**Computed electron affinity, band gap and ionisation energy for a set of films that contain zinc**

We calculated the electron affinity, band gap and ionisation energy of 8 films that contain zinc with r2SCAN+rVV10 as implemented in VASP 6.6.1, and the values are collected in the table. All crystal structures had been relaxed with PBEsol before these calculations.

```
crystal              crystal structure                    film  electron affinity (eV)  band gap (eV)  ionisation energy (eV)
ZnSnSb2(110)                     I-42d                   8.9 Å                     4.5          0.163                    4.70
MgZn4S5(100)                       I-4                  17.1 Å                     4.2          2.066                    6.28
MgZnO2(11-20)                        –  8 Å, Mg at the surface                     3.5          1.358                    4.85
Zn2SeS(11-20)                      R3m                   7.8 Å                     3.4          2.711                    6.15
Mg3Zn5Sn2O10(11-20)                  –  8 Å, Sn at the surface                     3.4          2.162                    5.59
MgZnSe2(11-20)                    P3m1                   8.2 Å                     3.4          2.964                    6.35
MgZn2S3(11-20)                     R3m                   3.8 Å                     2.9          3.745                    6.69
BaZnAsF(100)                    P4/nmm                   8.4 Å                     2.4          1.343                    3.76
```

With 3.745 eV, MgZn2S3(11-20) showed the largest band gap of all entries. At the other end, the band gap of ZnSnSb2(110) was 0.163 eV. On the whole, the band gap and the ionisation energy rose together: crystals whose band gap was larger mostly also had a higher ionisation energy. The trend was broken by Zn2SeS(11-20) and MgZn4S5(100): although the band gap was larger for Zn2SeS(11-20) (2.711 eV) than for MgZn4S5(100) (2.066 eV), the ionisation energy of Zn2SeS(11-20) was lower, at 6.15 eV against 6.28 eV. Grouping the crystals showed that the 3 that contain sulfur had an average band gap of 2.841 eV, while the remaining ones had an average of 1.598 eV.